### Volume per atom and Poisson's ratio for a set of crystals that contain oxygen

The volume per atom and Poisson's ratio given here for 7 crystals that contain oxygen are calculated values, obtained with MACE-MPA-0 in MACE 0.3.16.

| crystal | volume per atom (Å³) | Poisson's ratio |
|---|---|---|
| IrRu3O8 (Immm) | 10.99 | 0.353 |
| Ba3Hf2SnO9 (P4/mmm) | 14.80 | 0.245 |
| KSrZrNbO6 (P4/nmm) | 14.13 | 0.281 |
| ZrTiSiSnO8 (P-1) | 11.05 | 0.282 |
| Y2TaAsO8 (Cm) | 12.53 | 0.292 |
| MgZrHfO5 (Amm2) | 13.82 | 0.307 |
| Ba3TiSn2O9 (P4/mmm) | 14.11 | 0.243 |

With 14.80 Å³, the volume per atom of Ba3Hf2SnO9 is the largest in the table. That of IrRu3O8, 10.99 Å³, is the smallest. In most cases, the Poisson's ratio is lower where the volume per atom is larger.

One departure is seen for MgZrHfO5, whose volume per atom of 13.82 Å³ is larger than the 11.05 Å³ of ZrTiSiSnO8, while its Poisson's ratio of 0.307 is higher than the 0.282 of ZrTiSiSnO8. IrRu3O8 and ZrTiSiSnO8 have nearly the same volume per atom (10.99 Å³ and 11.05 Å³), but clearly different values of Poisson's ratio (0.353 and 0.282).